## Point defects in crystals that contain osmium: computed defect formation energy and density of states near the Fermi level

The table below lists the defect formation energy and density of states near the Fermi level of 8 point defects in crystals that contain osmium, calculated with r2SCAN in VASP.

```
crystal,crystal structure,defect,defect formation energy (eV),DOS within 0.4 eV of the Fermi level (states/eV per atom)
OsSe2,Pa-3,"Se vacancy, cell of 23 atoms",3.92,0.2
OsB2,Pmmn,"H interstitial, cell of 25 atoms",1.90,0.2
ThOsSi3,I4mm,"Si vacancy (5-fold site), cell of 24 atoms",1.86,0.3
OsO2,rutile,"B interstitial, cell of 25 atoms",0.85,0.4
Cd3Os4Si3,C2/m,"Cd-on-Os antisite (next to 5 Cd, 4 Os and 4 Si), cell of 30 atoms",-0.06,0.5
Os,hcp,"Os vacancy, cell of 35 atoms",3.08,0.6
OsMo3,Pm-3n,"Os vacancy, cell of 31 atoms",3.37,0.9
Pt4Os,R-3m,"Os vacancy, cell of 34 atoms",1.04,1.1
```

The values of defect formation energy show no clear dependence on density of states near the Fermi level here. The lowest defect formation energy is obtained for the Cd-on-Os antisite in Cd3Os4Si3 (-0.06 eV) and the highest defect formation energy for the Se vacancy in OsSe2 (3.92 eV).

The defects are neutral, and their energies refer to atoms exchanged with the pure elements.